For 9 crystals that contain silicon, the net spin moment per atom outside the frozen 4f shells and volume per atom were computed with PBE in VASP 6.6.1, and the results appear in the table. Unlike the other columns, the mean atomic mass required no calculation beyond the formula.

```
crystal	net moment per atom, without frozen 4f (μB)	mean atomic mass (u)	volume per atom (Å³)
Tb3Ga5Co2Si4 (Immm)	0.000	75	16.92
TbIn4Fe6Si2 (P6/mmm)	0.000	78	15.64
TbFe3Si2 (P6/mmm)	0.000	64	14.20
Tm2Al6NiSi4 (R-3m)	0.000	52	18.68
Ho2YCo2Si3 (Cmcm)	0.001	78	17.98
HoFe4Si6 (I-42m)	0.084	51	13.88
TmCo9Si4 (I4/mcm)	0.354	58	12.01
HoCo9Si2 (I4_1/amd)	0.774	63	12.10
LaDy2Co13Si2 (P6/mmm)	0.834	71	14.05
```

No crystal in the table exceeded the volume per atom of Tm2Al6NiSi4, which came to 18.68 Å³, and none fell below the 12.01 Å³ of TmCo9Si4. Where the net spin moment per atom outside the frozen 4f shells was larger, the volume per atom was usually smaller. Not every pair followed this tendency. Ho2YCo2Si3 had the larger net spin moment per atom outside the frozen 4f shells (0.001 μB against 0.000 μB for TbFe3Si2), yet its volume per atom was larger: 17.98 Å³ against 14.20 Å³. The calculations left open whether all of these crystals could be made. A few existed only as predictions on paper.